**Table of surface energy and mean nearest-neighbour distance for films with (100) faces**

The table lists the surface energy and mean nearest-neighbour distance of 8 films with (100) faces, which we calculate with PET-OMAD-S+D3(BJ) in UPET.

<table>
<tr><th>crystal</th><th>crystal structure</th><th>film</th><th>surface energy (J/m²)</th><th>mean nearest-neighbour distance (Å)</th></tr>
<tr><td>HfO2(100)</td><td>P4_2/nmc</td><td>5.3 Å</td><td>2.33</td><td>2.063</td></tr>
<tr><td>CaTa2O6(100)</td><td>P4_2/mnm</td><td>7.4 Å</td><td>1.29</td><td>1.937</td></tr>
<tr><td>Ag3PS4(100)</td><td>Pmn2_1</td><td>3.8 Å</td><td>0.76</td><td>2.164</td></tr>
<tr><td>AlGa2P3(100)</td><td>I-4m2</td><td>5.8 Å</td><td>1.26</td><td>2.323</td></tr>
<tr><td>Sr2HfTiO6(100)</td><td>I4/m</td><td>8.4 Å</td><td>1.63</td><td>2.030</td></tr>
<tr><td>Sr2MgWO6(100)</td><td>I4/m</td><td>11.1 Å</td><td>1.79</td><td>1.997</td></tr>
<tr><td>Sc2GeTe2Se2(100)</td><td>Imm2</td><td>14.0 Å</td><td>0.58</td><td>2.643</td></tr>
<tr><td>Sc3Ga2N5(100)</td><td>C2/m</td><td>4.5 Å</td><td>3.48</td><td>1.970</td></tr>
</table>

Crystals with a higher surface energy mostly have a smaller mean nearest-neighbour distance. HfO2(100) and CaTa2O6(100) go against this tendency: HfO2(100) has the higher surface energy (2.33 J/m² against 1.29 J/m²), yet its mean nearest-neighbour distance is larger, 2.063 Å against 1.937 Å.